# Calculated values of work function and density of states near the Fermi level across single layers

For 8 single layers, the table reports the work function and density of states near the Fermi level. All entries come from r2SCAN calculations that we run in GPAW 26.7.0. The crystal structures come from a prior relaxation with PBE.

```
crystal     work function (eV)  DOS within 0.2 eV of the Fermi level (states/eV per atom)
NbO2                      7.19                                                        0.7
Ta2Te2C                   4.33                                                        0.2
TaNbTe2Se2                5.32                                                        0.6
CuTe                      4.65                                                        0.3
In2Te3                    5.65                                                        0.3
ReWTe4                    4.48                                                        0.3
HfTaSe2S2                 5.07                                                        0.3
Nb3Se2S4                  5.99                                                        0.9
```

The density of states near the Fermi level and the work function follow a common trend: where the density of states near the Fermi level is higher, the work function is usually larger too. Compared with In2Te3, TaNbTe2Se2 has a higher density of states near the Fermi level (0.6 states/eV per atom against 0.3 states/eV per atom), yet a smaller work function (5.32 eV against 5.65 eV), contrary to the trend.

With 7.19 eV, NbO2 reaches the largest work function of the set. Ta2Te2C marks the other end with 4.33 eV. Averaged over the 3 crystals that contain niobium, the work function is 6.17 eV. The other crystals give a mean of 4.84 eV.